### Crystals of two elements, volume per atom and minimum direct gap

Table of volume per atom and minimum direct gap, calculated with PBE+D3(BJ) in VASP, covering 7 crystals of two elements. Mean atomic masses were taken from the formulae and are not outputs of the runs.

| crystal | mean atomic mass (u) | volume per atom (Å³) | minimum direct gap (eV) |
|---|---|---|---|
| CdTe (P3m1) | 120.0 | 38.996 | 1.200 |
| AgI (P4/nmm) | 117.4 | 30.072 | 1.247 |
| RuS2 (Pnnm) | 55.1 | 15.083 | 1.363 |
| SnO2 (P6_222) | 50.2 | 22.855 | 1.928 |
| GeC (P6_3mc) | 42.3 | 11.951 | 3.209 |
| Mg2Si (antifluorite) | 25.6 | 20.534 | 2.109 |
| SiO2 (Pna2_1) | 20.0 | 14.409 | 5.783 |

SiO2 has the largest minimum direct gap, at 5.783 eV. CdTe has the smallest, at 1.200 eV. Where the minimum direct gap is larger, the mean atomic mass tends to be lower. Compare GeC with Mg2Si: GeC has the larger minimum direct gap (3.209 eV against 2.109 eV) but the higher mean atomic mass (42.3 u against 25.6 u).